Results for elemental crystals: elastic constant C44 and elastic constant C11

Using ABINIT 10.8.3 with revPBE, we computed the elastic constant C44 and elastic constant C11 of 6 elemental crystals. The table gives the values.

```
crystal  structure  C44 (GPa)  C11 (GPa)
C          diamond     558.44       1056
W              bcc     141.56        502
Mo             bcc      98.89        451
Si         diamond      74.10        151
Sr             bcc      12.03         12
Ba             bcc      10.23         10
```

At the top of the range for elastic constant C44 was C with 558.44 GPa. At the bottom was Ba with 10.23 GPa. The order of the crystals by elastic constant C11 matched their order by elastic constant C44 throughout.